## Films that contain selenium: minimum direct gap, electron affinity and ionisation energy

For 6 films that contain selenium, minimum direct gap, electron affinity and ionisation energy were calculated with HSE06, using VASP. The results are collected below. Before these calculations, the structures were relaxed with r2SCAN.

```
crystal	crystal structure	film	minimum direct gap (eV)	electron affinity (eV)	ionisation energy (eV)
Sn3TeSe2(100)	Immm	4.4 Å	1.44	3.46	4.8
Sn2Pb3Se4S(11-20)	R3m	4.2 Å	1.89	3.15	5.0
PbSe2(100)	I4/mcm	12.8 Å	1.04	4.59	5.1
Ge2TeSe(010)	Cm	8.1 Å	1.45	3.95	5.2
CdSe(10-10)	wurtzite	15.2 Å	1.92	4.33	6.2
BeCdHgSe3(11-20)	P3m1	6.1 Å	2.32	3.93	6.3
```

A larger minimum direct gap tends to come with a higher ionisation energy. Compare Sn3TeSe2(100) and PbSe2(100). With 1.44 eV, the minimum direct gap of Sn3TeSe2(100) is larger than the 1.04 eV of PbSe2(100), yet its ionisation energy, 4.8 eV, is lower than 5.1 eV. No crystal in the table exceeds the ionisation energy of BeCdHgSe3(11-20), 6.3 eV, and none falls below that of Sn3TeSe2(100), 4.8 eV. Similar minimum direct gap does not mean similar ionisation energy: Sn2Pb3Se4S(11-20) and CdSe(10-10) have minimum direct gaps of 1.89 eV and 1.92 eV, yet ionisation energies of 5.0 eV and 6.2 eV.